Calculation record: maximum atomic spin moment, degree of spin polarisation near the Fermi level and elastic constant C12 of crystals of space group P4/mmm

For 11 crystals of space group P4/mmm, the maximum atomic spin moment, degree of spin polarisation near the Fermi level and elastic constant C12 were calculated with PBEsol, using the unnamed plane-wave code, and are listed below. Unlike the other columns, the mean atomic mass comes directly from the formula.

| crystal | mean atomic mass (u) | max. spin moment of an atom (μB) | degree of spin polarisation (%) | C12 (GPa) |
|---|---|---|---|---|
| ZrHfV2N4 | 53.5 | 0.726 | 38 | 220.2 |
| NbCo6Mo | 67.8 | 0.945 | 15 | 211.2 |
| Al2CoPt | 77.0 | 0.742 | 16 | 176.2 |
| HfVGe2 | 93.7 | 0.566 | 36 | 160.4 |
| Ag2PtIr | 150.8 | 0.262 | 3 | 146.1 |
| CoRu | 80.0 | 0.371 | 15 | 140.0 |
| Ba2MnCrO6 | 47.8 | 2.580 | 92 | 124.2 |
| Mn6AlAgC2 | 48.9 | 2.587 | 13 | 106.4 |
| Fe4Co3Rh | 62.9 | 2.824 | 61 | 96.8 |
| K2MnCoF6 | 30.6 | 3.985 | 72 | 60.0 |
| Gd4BiSbN4 | 101.6 | 6.715 | 35 | 44.1 |

Crystals with a higher elastic constant C12 tend to have a smaller maximum atomic spin moment. NbCo6Mo and CoRu depart from this tendency. The elastic constant C12 of NbCo6Mo is higher (211.2 GPa against 140.0 GPa), but its maximum atomic spin moment is larger (0.945 μB against 0.371 μB). The 3 crystals that contain manganese have a mean elastic constant C12 of 96.9 GPa, the others a mean of 149.4 GPa.

The calculations say nothing about whether every crystal here can be made. Some have so far existed only on paper.